### Density of states near the Fermi level and distance to the site's neighbours of point defects in crystals that contain silver

The table covers 6 point defects in crystals that contain silver. Its columns give the density of states near the Fermi level and distance to the site's neighbours, computed with LDA in CP2K 2026.2.

| crystal | crystal structure | defect | DOS within 0.4 eV of the Fermi level (states/eV per atom) | mean distance to neighbours (Å) |
|---|---|---|---|---|
| In4CuAg | I422 | 25% Ge | 0.32 | 3.194 |
| In3Ag7 | P3m1 | 16.7% Sn | 0.30 | 2.989 |
| AgSnSe2 | R-3m | 14.3% Ti | 0.29 | 2.596 |
| CuAg | P4/nmm | 25% Cd | 0.27 | 2.739 |
| Ag12Sn3Sb | Pmm2 | 4.17% Mg | 0.24 | 2.950 |
| Ag2F | CdI2 type | 11.1% C | 0.24 | 2.259 |

Crystals with a higher density of states near the Fermi level tend to have a larger distance to the site's neighbours as well. The rule is not strict. Compare AgSnSe2 with 14.3% Ti and Ag12Sn3Sb with 4.17% Mg. AgSnSe2 with 14.3% Ti has the higher density of states near the Fermi level, 0.29 states/eV per atom against 0.24 states/eV per atom. But its distance to the site's neighbours, 2.596 Å, is smaller than the 2.950 Å of Ag12Sn3Sb with 4.17% Mg.